Point defects in crystals that contain oxygen, maximum atomic spin moment and gap between filled and empty levels

I ran PBEsol calculations in CP2K on 6 point defects in crystals that contain oxygen to get their maximum atomic spin moment and gap between filled and empty levels. The table gives the results. The geometries come from an earlier relaxation with r2SCAN.

```
crystal,crystal structure,defect,max. spin moment of an atom (μB),gap between filled and empty levels (eV)
Ta2O5,Pmmn,6.25% Lu,0.000,0.000
BaGeB2O6,R-3,"Ga-doped, cell of 70 atoms",0.089,0.000
SiCO4,I4_1md,25% Ga,0.352,0.000
ZnCu2O4,I4_1/a,"Cu-on-Zn antisite, cell of 28 atoms",0.658,0.319
MgV2O6,C2/m,"O vacancy (3-fold site), cell of 26 atoms",1.730,0.177
MgCr2O4,spinel,12.5% Mn,3.901,0.240
```

There is a tendency for the maximum atomic spin moment to be larger in crystals whose gap between filled and empty levels is larger, but it does not hold for every pair. An exception I find is the Cu-on-Zn antisite in ZnCu2O4, whose gap between filled and empty levels (0.319 eV) is larger than that of the O vacancy in MgV2O6 (0.177 eV) while its maximum atomic spin moment (0.658 μB) is smaller than that of the O vacancy in MgV2O6 (1.730 μB).